Defect formation energy and maximum gap near the Fermi level of silicon vacancies

For 6 silicon vacancies, the defect formation energy and maximum gap near the Fermi level below were calculated with LDA using SIESTA.

| crystal | crystal structure | defect | defect formation energy (eV) | max. gap near the Fermi level (eV) |
|---|---|---|---|---|
| HfPtSi | half-Heusler | Si vacancy, cell of 23 atoms | 4.182 | 0.619 |
| Si5GeN8 | I-4 | Si vacancy (site 1 of 2), cell of 27 atoms | 10.935 | 2.756 |
| TaAlSi2O8 | I-4m2 | Si vacancy (site 2 of 2), cell of 23 atoms | 11.678 | 2.755 |
| SiO2 | P4_32_12 | Si vacancy, cell of 23 atoms | 16.172 | 3.963 |
| Si3N4 | I-43d | Si vacancy, cell of 27 atoms | 7.601 | 3.360 |
| SiC | P3m1 | Si vacancy (site 1 of 5), cell of 39 atoms | 7.056 | 0.572 |

The maximum gap near the Fermi level mostly follows the defect formation energy, being larger in crystals whose defect formation energy is higher. The Si vacancy in TaAlSi2O8 and the Si vacancy in Si3N4 run against the tendency. The Si vacancy in TaAlSi2O8 has the higher defect formation energy, 11.678 eV against 7.601 eV, yet the smaller maximum gap near the Fermi level, 2.755 eV against 3.360 eV.